Results for crystals that contain indium: transverse speed of sound, formation energy and density

Calculations with MACE-MPA-0, performed in MACE, provide the transverse speed of sound, formation energy and density of the 7 crystals that contain indium tabulated below.

| crystal | transverse speed of sound (km/s) | formation energy (eV/atom) | density (g/cm³) |
|---|---|---|---|
| In4AgAu3O8 (Imm2) | 2.043 | −1.136 | 8.57 |
| GaIn2As2P (Cm) | 2.283 | −0.275 | 4.99 |
| Y2InCu3O6 (C2/m) | 2.542 | −2.061 | 5.18 |
| MgGa2In2CdO8 (Cm) | 2.801 | −1.898 | 5.91 |
| Y2In3N5 (R-3m) | 3.248 | −0.525 | 7.14 |
| Al2GaInO6 (P-3m1) | 4.114 | −2.469 | 5.27 |
| YSc4In3N8 (Pm) | 4.220 | −1.063 | 6.05 |

No clear relation between transverse speed of sound and formation energy can be seen in this table.